We calculated mean nearest-neighbour distance, density and formation energy for 12 crystals that contain cadmium with PET-OMat-S, using UPET. The table gives the results. The mean atomic mass column follows directly from each formula and was not calculated.

| crystal | structure | mean nearest-neighbour distance (Å) | density (g/cm³) | mean atomic mass (u) | formation energy (eV/atom) |
|---|---|---|---|---|---|
| GaCd3N | Pm-3m | 2.52 | 6.92 | 84.2 | 0.45 |
| Cd2HgC3N6 | C2/m | 1.54 | 5.36 | 45.5 | 0.14 |
| Cd2GeSnAs4 | I-4 | 2.56 | 5.31 | 89.5 | −0.10 |
| CdHg4Se5 | I-4m2 | 2.71 | 7.10 | 131.0 | −0.28 |
| CdPb3Te4 | I4/mmm | 3.18 | 7.62 | 155.6 | −0.36 |
| LaCd2Ge2 | P-3m1 | 2.83 | 6.66 | 101.8 | −0.37 |
| Cd5HgTe5S | Cm | 2.77 | 5.73 | 119.4 | −0.42 |
| Cd2HgTeSeS | C2 | 2.67 | 5.96 | 110.7 | −0.43 |
| CaCd2P2 | P-3m1 | 2.71 | 4.77 | 65.4 | −0.58 |
| Mg2CdHgTe4 | Cm | 2.83 | 5.10 | 109.0 | −0.59 |
| MgCd5SeS5 | P31m | 2.54 | 4.36 | 68.8 | −0.76 |
| Mg4Cd2P2ICl5 | I4/mmm | 2.61 | 3.55 | 49.2 | −1.12 |

Where the density is higher, the formation energy is mostly higher as well. The trend does not hold for CdPb3Te4 and Cd2HgC3N6. With 7.62 g/cm³ against 5.36 g/cm³, the density of CdPb3Te4 is higher, while its formation energy, −0.36 eV/atom against 0.14 eV/atom, is lower.

The formation energy ranges from −1.12 eV/atom for Mg4Cd2P2ICl5 to 0.45 eV/atom for GaCd3N. Separating the 3 crystals that contain magnesium gives a mean formation energy of −0.82 eV/atom for them and −0.22 eV/atom for the rest.